Results for films that contain tantalum: mean nearest-neighbour distance and density of states near the Fermi level

The table lists mean nearest-neighbour distance and density of states near the Fermi level for 13 films that contain tantalum. All values were calculated with LDA in VASP.

\begin{tabular}{lrrrr}
\hline
crystal & crystal structure & film & mean nearest-neighbour distance (Å) & DOS within 0.2 eV of the Fermi level (states/eV per atom) \\
\hline
Ta2VCN2(010) & Amm2 & 17.8 Å & 1.96 & 0.49 \\
TaWN2(11-20) & P3m1 & 9.0 Å & 1.99 & 0.42 \\
Ta2NbCN2(010) & Amm2 & 4.6 Å & 2.01 & 1.07 \\
TaC(110) & zinc blende & 8.4 Å & 2.02 & 0.35 \\
TaMoC2(11-20) & P-6m2 & 5.9 Å & 2.07 & 0.68 \\
TaNb2N3(11-20) & – & 9 Å, Ta at the surface & 2.13 & 0.55 \\
TaNbAsP(100) & Imm2 & 5.0 Å & 2.46 & 0.81 \\
Ta2Ni(101) & I4/mcm & 7.5 Å & 2.49 & 1.13 \\
TaMo4(110) & I4/m & 5.0 Å & 2.53 & 1.05 \\
TiTaW2(010) & Cmm2 & 4.5 Å & 2.60 & 1.20 \\
TiTaNbMo3(010) & Cmm2 & 6.8 Å & 2.67 & 1.19 \\
TiTaAl4(010) & Amm2 & 5.8 Å & 2.71 & 0.62 \\
Hf2Ta3(001) & C2/m & 8.7 Å & 2.74 & 1.20 \\
\hline
\end{tabular}

Crystals with a larger mean nearest-neighbour distance mostly have a higher density of states near the Fermi level too. Not every pair fits. For TiTaAl4(010) the mean nearest-neighbour distance is 2.71 Å, for Ta2NbCN2(010) it is 2.01 Å, so TiTaAl4(010) has the larger mean nearest-neighbour distance. Its density of states near the Fermi level, 0.62 states/eV per atom, is still lower than that of Ta2NbCN2(010), 1.07 states/eV per atom. Compare Ta2NbCN2(010) and TaC(110). Their mean nearest-neighbour distance is almost equal (2.01 Å and 2.02 Å), but their density of states near the Fermi level is not (1.07 states/eV per atom and 0.35 states/eV per atom).